We calculate the work function, mean nearest-neighbour distance and surface energy of 11 films with (101) faces with PBE in GPAW and collect the values in the table below.

| crystal | crystal structure | film | work function (eV) | mean nearest-neighbour distance (Å) | surface energy (J/m²) |
|---|---|---|---|---|---|
| Ta2Ni(101) | I4/mcm | 3.8 Å | 4.23 | 2.519 | 2.66 |
| In(101) | I4/mmm | 11.1 Å | 3.72 | 3.298 | 0.30 |
| W2B(101) | I4/mcm | 3.6 Å | 4.04 | 2.173 | 3.24 |
| CuO(101) | P4_2/mmc | 10.3 Å | 5.44 | 1.910 | 0.60 |
| LaMn2Si2(101) | I4/mmm | 11.3 Å | 4.55 | 2.503 | 1.67 |
| Ta2Co(101) | I4/mcm | 7.7 Å | 4.29 | 2.495 | 2.79 |
| RhPb2(101) | I4/mcm | 11.2 Å | 3.98 | 2.824 | 0.55 |
| LaRu2Si2(101) | I4/mmm | 11.7 Å | 4.55 | 2.535 | 1.94 |
| Sn(101) | I4/mmm | 11.0 Å | 4.06 | 3.266 | 0.31 |
| Hf2Ga(101) | I4/mcm | 8.3 Å | 3.72 | 2.778 | 1.80 |
| KFe2As2(101) | I4/mmm | 3.6 Å | 4.24 | 2.544 | 0.79 |

- In most pairs of crystals, the one with the larger mean nearest-neighbour distance has the lower surface energy.
- Compare Ta2Ni(101) with CuO(101): Ta2Ni(101) has the larger mean nearest-neighbour distance (2.519 Å versus 1.910 Å) but the higher surface energy (2.66 J/m² versus 0.60 J/m²).
- Likewise, LaRu2Si2(101) shows a larger mean nearest-neighbour distance than LaMn2Si2(101) (2.535 Å versus 2.503 Å) and still has a surface energy (1.94 J/m²) that is higher than that of LaMn2Si2(101) (1.67 J/m²).
- Of all entries, W2B(101) reaches the highest surface energy (3.24 J/m²), while In(101) stays at the lowest (0.30 J/m²).